For 10 crystals that contain tellurium, the density, volume per atom and formation energy were calculated in VASP 6.6.1 at the PBEsol level and are listed below.

```
crystal       structure  density (g/cm³)  volume per atom (Å³)  formation energy (eV/atom)
SnTe2             I-42d            5.764                 35.91                     −0.0401
GaCuTe2             R3m            5.982                 26.96                     −0.1890
SnPb4Te5           R-3m            7.985                 32.97                     −0.3568
LiSbTe2         P-42_1m            5.500                 28.97                     −0.3979
Sn2Pb2TeSe3      P4/mmm            7.325                 28.80                     −0.4134
Na2HgSnTe2S2       Fmm2            4.461                 31.86                     −0.4878
ZnBeTeSe           Ima2            5.250                 22.22                     −0.4997
Li2AlPTe         P4/mmm            3.459                 19.15                     −0.5250
NaLiSc2Te4       P4/mmm            5.134                 25.48                     −1.0337
Th2AsPTe2         P-4m2            8.797                 25.96                     −1.1821
```

As a general tendency, a higher formation energy goes with a larger volume per atom in this table. Against the tendency, GaCuTe2 shows a higher formation energy than Na2HgSnTe2S2 (−0.1890 eV/atom vs. −0.4878 eV/atom), while its volume per atom is smaller (26.96 Å³ vs. 31.86 Å³). Averaged over the 4 crystals that contain tin, the volume per atom is 32.38 Å³, against 24.79 Å³ for the rest.